For 8 sheets that contain selenium, the effective hole mass, electron affinity, effective electron mass and minimum direct gap were computed with LDA, using VASP 6.6.1. The results are given in the table.

| crystal | form | hole mass (mₑ) | electron affinity (eV) | electron mass (mₑ) | minimum direct gap (eV) |
|---|---|---|---|---|---|
| MoSe2 | 2 layers | 1.523 | 4.2 | 0.59 | 1.6 |
| WSe2 | single layer | 0.446 | 3.7 | 0.57 | 1.7 |
| PtSnSeS3 | single layer | 0.429 | 5.0 | 0.56 | 1.6 |
| PtSnSe4 | single layer | 0.386 | 4.9 | 0.44 | 1.2 |
| SnSe2 | single layer | 0.332 | 5.4 | 0.31 | 1.1 |
| NbSeI2 | single layer | 1.258 | 4.8 | 0.31 | 0.6 |
| In2Se3 | single layer | 0.422 | 4.4 | 0.17 | 1.3 |
| As2Se3 | single layer | 0.512 | 4.6 | 0.11 | 0.8 |

WSe2 has the largest minimum direct gap in the table (1.7 eV), and NbSeI2 the smallest (0.6 eV). The minimum direct gap and the effective electron mass tend to go together in this table: a larger minimum direct gap usually comes with a larger effective electron mass. In2Se3 and SnSe2 go against this trend. In2Se3 has the larger minimum direct gap of the two (1.3 eV against 1.1 eV), yet its effective electron mass (0.17 mₑ) is smaller than that of SnSe2 (0.31 mₑ).